# Crystals that contain selenium: effective electron mass, Young's modulus and transverse speed of sound

I ran PBEsol calculations in Quantum ESPRESSO for 12 crystals that contain selenium. The table gives their effective electron mass, Young's modulus and transverse speed of sound.

```
crystal	structure	electron mass (mₑ)	Young's modulus (GPa)	transverse speed of sound (km/s)
CdSe	zinc blende	0.045	41.88	1.65
Ga2CdSe4	I-4	0.129	51.96	1.95
Mg3ZnSe4	P-43m	0.163	46.26	2.14
Zn2Cd2SeS3	P3m1	0.115	59.97	2.14
MgZnSe2	P-4m2	0.138	53.26	2.16
Sr3PbSe4	Pm-3m	0.157	69.08	2.23
ZnSe	zinc blende	0.092	75.38	2.31
Zn2SeS	P3m1	0.132	80.39	2.51
K2Li2SeS	Imma	0.301	43.60	2.64
SrCa2Se3	P-3m1	0.371	80.05	2.78
Al2GeSe	I-42d	0.326	79.39	2.93
FeSeS	P2_12_12	1.410	277.03	4.26
```

The Young's modulus of FeSeS is the highest here, 277.03 GPa. The Young's modulus of CdSe is the lowest, 41.88 GPa. Crystals with a higher Young's modulus mostly have a higher transverse speed of sound as well. It is a tendency, not a strict rule. Compare Zn2Cd2SeS3 with K2Li2SeS. Zn2Cd2SeS3 has the higher Young's modulus of the two, 59.97 GPa against 43.60 GPa. Its transverse speed of sound is still lower, 2.14 km/s against 2.64 km/s.